### The shear modulus, transverse speed of sound and Poisson's ratio of crystals of two elements from calculation

Collected below are the shear modulus, transverse speed of sound and Poisson's ratio of 8 crystals of two elements, obtained from MEAM calculations carried out with LAMMPS.

| crystal | structure | shear modulus (GPa) | transverse speed of sound (km/s) | Poisson's ratio |
|---|---|---|---|---|
| CoCu | Fd-3m | 67.8 | 2.8 | 0.34 |
| ZrAg | R-3m | 33.8 | 2.0 | 0.34 |
| CoCu3 | Cmcm | 58.5 | 2.6 | 0.33 |
| Ni3Pd | Pmmm | 75.4 | 2.8 | 0.32 |
| Fe3Co | Fm-3m | 79.8 | 3.1 | 0.32 |
| Fe5Co2 | C2/m | 81.6 | 3.2 | 0.31 |
| Si7C | P-43m | 65.9 | 5.2 | 0.25 |
| LiMg | CsCl type | 14.4 | 3.3 | 0.22 |

The table shows a general tendency for the transverse speed of sound to decrease with increasing Poisson's ratio, even if individual crystals depart from it. The tendency is not without exceptions. Thus CoCu has a higher Poisson's ratio than CoCu3 (0.34 against 0.33), yet its transverse speed of sound is higher: 2.8 km/s compared with 2.6 km/s. At the upper end of the transverse speed of sound values stands Si7C with 5.2 km/s. The lower end is held by ZrAg, with 2.0 km/s.